### Point defects in crystals that contain tellurium: maximum shift of a host atom, defect formation energy and outward shift of the neighbours

The table below lists the maximum shift of a host atom, defect formation energy and outward shift of the neighbours of 10 point defects in crystals that contain tellurium, all calculated at the PET-OMAD-S+D3(BJ) level with UPET.

| crystal | crystal structure | defect | max. shift of a host atom (Å) | defect formation energy (eV) | mean outward shift of neighbours (Å) |
|---|---|---|---|---|---|
| Mg3TeSe2 | P-3m1 | Se-on-Te antisite, cell of 54 atoms | 0.128 | -0.9 | -0.127 |
| Sb4Te5Se | P1 | Sb-on-Te antisite (site 1 of 5), cell of 30 atoms | 0.109 | 0.3 | -0.100 |
| BiSb3Te5Se | – | Sb vacancy (site 3 of 3), sheet, cell of 19 atoms | 2.424 | 1.3 | -0.485 |
| HgZnTe2 | R3m | Zn vacancy, cell of 27 atoms | 0.474 | 1.6 | -0.252 |
| PbBi4Te7 | P-3m1 | Te vacancy (site 3 of 4), cell of 35 atoms | 0.284 | 1.6 | -0.280 |
| Sb4Te3S3 | R3m | S vacancy (site 2 of 3), cell of 29 atoms | 0.198 | 1.7 | -0.138 |
| MoTeSe | P-6m2 | Mo vacancy (next to 6 Te), cell of 23 atoms | 0.150 | 2.5 | -0.103 |
| Zn3Te2S | P3m1 | Te vacancy (site 3 of 4), cell of 35 atoms | 0.759 | 2.7 | -0.510 |
| MgCd3Te2Se2 | Pm | Mg vacancy, cell of 31 atoms | 0.514 | 3.2 | -0.416 |
| W2Mo2TeSe7 | P3m1 | Se vacancy (site 5 of 7), cell of 35 atoms | 0.051 | 3.5 | -0.034 |

No crystal in the table exceeds the Se vacancy in W2Mo2TeSe7 in outward shift of the neighbours (-0.034 Å), and none falls below the Te vacancy in Zn3Te2S (-0.510 Å). A larger maximum shift of a host atom tends to go with a smaller outward shift of the neighbours in this table. Compare the Sb vacancy in BiSb3Te5Se with the Te vacancy in Zn3Te2S. With 2.424 Å against 0.759 Å, the Sb vacancy in BiSb3Te5Se has a larger maximum shift of a host atom, yet its outward shift of the neighbours of -0.485 Å is larger than the -0.510 Å of the Te vacancy in Zn3Te2S. Each defect is treated as neutral, with its energy referred to the pure elements as the source or sink of atoms.